**Calculated minimum direct gaps of crystals of space group Pmmn**

The minimum direct gaps reported here for 14 crystals of space group Pmmn are calculated values. They were obtained with GPAW, using HSE06@PBE. All calculations were performed on structures previously relaxed with PBE+D3(BJ). The mean atomic mass depends only on the chemical formula and is therefore not a result of the calculations.

\begin{tabular}{lrr}
\hline
crystal & minimum direct gap (eV) & mean atomic mass (u) \\
\hline
WMoSe4 & 1.52 & 99.3 \\
Ta2Se5 & 1.68 & 108.1 \\
WMoS4 & 1.96 & 68.0 \\
GaSBr & 2.27 & 60.6 \\
ZrIN & 2.42 & 77.4 \\
AlIO & 3.07 & 56.6 \\
ZrBrN & 3.11 & 61.7 \\
ZrNCl & 3.14 & 46.9 \\
InBrO & 3.27 & 70.2 \\
HfBrN & 3.33 & 90.8 \\
Nb2O5 & 4.89 & 38.0 \\
AlHO2 & 6.85 & 15.0 \\
AlOF & 7.40 & 20.7 \\
AlClO & 7.45 & 26.1 \\
\hline
\end{tabular}

The minimum direct gaps and mean atomic masses in the table are broadly anticorrelated: crystals with a larger minimum direct gap mostly show a lower mean atomic mass. One deviation from the trend is found when HfBrN is compared with GaSBr: with a larger minimum direct gap (3.33 eV against 2.27 eV), HfBrN nevertheless has a mean atomic mass that is higher (90.8 u against 60.6 u).

An additional case in which the trend is not obeyed is given by InBrO and AlIO. Of the two, the larger minimum direct gap is found for InBrO, at 3.27 eV versus 3.07 eV, while the mean atomic mass of InBrO is higher, at 70.2 u versus 56.6 u. When the crystals are divided according to whether they contain aluminium, the mean minimum direct gap is 6.19 eV for the 4 that do and 2.76 eV for those that do not.